Calculated change in volume per atom, distance to the site's neighbours and substitution energy of indium-doped crystals

Here we give the change in volume per atom, distance to the site's neighbours and substitution energy of 8 indium-doped crystals. The values come from PET-OMAD-S calculations in UPET.

| crystal | crystal structure | defect | change in volume (%) | mean distance to neighbours (Å) | substitution energy (eV) |
|---|---|---|---|---|---|
| CsGeBr3 | R3m | In-doped, cell of 35 atoms | -0.587 | 2.78 | -0.26 |
| Mg5Ge | R32 | In-doped, cell of 24 atoms | 0.400 | 3.12 | -0.15 |
| AlGaAu | I-4m2 | In-doped, +4.5% biaxial strain in the (001) plane, cell of 24 atoms | 1.429 | 2.94 | 0.25 |
| Si5Ge | P3m1 | In-doped, cell of 36 atoms | 1.454 | 2.52 | 1.18 |
| WN | P6_3mc | In-doped, cell of 32 atoms | 1.795 | 2.31 | 3.26 |
| HfTiGa4 | I-4m2 | In-doped, cell of 24 atoms | 1.841 | 2.88 | 0.70 |
| SnGeSiC | R3m | In-doped, cell of 28 atoms | 2.123 | 2.19 | 1.70 |
| Li4Ag2PbBi | R3m | In-doped, cell of 32 atoms | 2.255 | 2.93 | 0.88 |

Of all crystals here, In-doped Mg5Ge has the largest distance to the site's neighbours. Its value is 3.12 Å. The smallest distance to the site's neighbours belongs to In-doped SnGeSiC, with 2.19 Å. The substitution energy and the distance to the site's neighbours tend to move in opposite ways. A higher substitution energy usually comes with a smaller distance to the site's neighbours. Among the departures from this tendency is In-doped AlGaAu. Its substitution energy of 0.25 eV exceeds the -0.26 eV of In-doped CsGeBr3, whereas its distance to the site's neighbours (2.94 Å) is larger than the 2.78 Å found for In-doped CsGeBr3. We treat the defects as neutral. Atoms are exchanged with the pure elements in the energies given.